### Table: effective hole mass, formation energy, density and effective electron mass for crystals of four elements

In this table you will find 9 crystals of four elements. I computed their effective hole mass, formation energy, density and effective electron mass with PBEsol, running VASP.

| crystal | structure | hole mass (mₑ) | formation energy (eV/atom) | density (g/cm³) | electron mass (mₑ) |
|---|---|---|---|---|---|
| TiSiGeO6 | P2 | 2.544 | -2.52 | 2.7 | 2.840 |
| CsNaMgSe2 | P-4m2 | 1.236 | -0.80 | 3.5 | 0.230 |
| Cs2LiInCl6 | P4/mmm | 1.742 | -1.65 | 3.6 | 0.604 |
| V2CuHO6 | R3 | 1.398 | -1.75 | 4.8 | 1.175 |
| YSc6InN8 | C2/m | 0.378 | -1.74 | 5.2 | 0.247 |
| Zn2Be3Cd2Te7 | R3m | 0.339 | -0.31 | 5.6 | 0.131 |
| ZrTiCd2O6 | R3 | 1.518 | -2.39 | 6.1 | 0.458 |
| Tl2Au2SnS4 | Ibam | 0.991 | -0.24 | 7.9 | 0.378 |
| ScAu2BiO4 | P-3m1 | 1.317 | -1.44 | 9.5 | 0.487 |

Where the effective hole mass is larger, the formation energy is mostly lower. Not every pair fits. For CsNaMgSe2 and YSc6InN8 the effective hole mass is 1.236 mₑ and 0.378 mₑ, the formation energy -0.80 eV/atom and -1.74 eV/atom, so CsNaMgSe2 has the higher formation energy in spite of its larger effective hole mass. Another exception I want to point out is Cs2LiInCl6 against V2CuHO6: Cs2LiInCl6 has the larger effective hole mass (1.742 mₑ versus 1.398 mₑ), but its formation energy of -1.65 eV/atom is higher than the -1.75 eV/atom of V2CuHO6. Calculations of this kind leave open whether each of these crystals can be made. A few exist only on paper.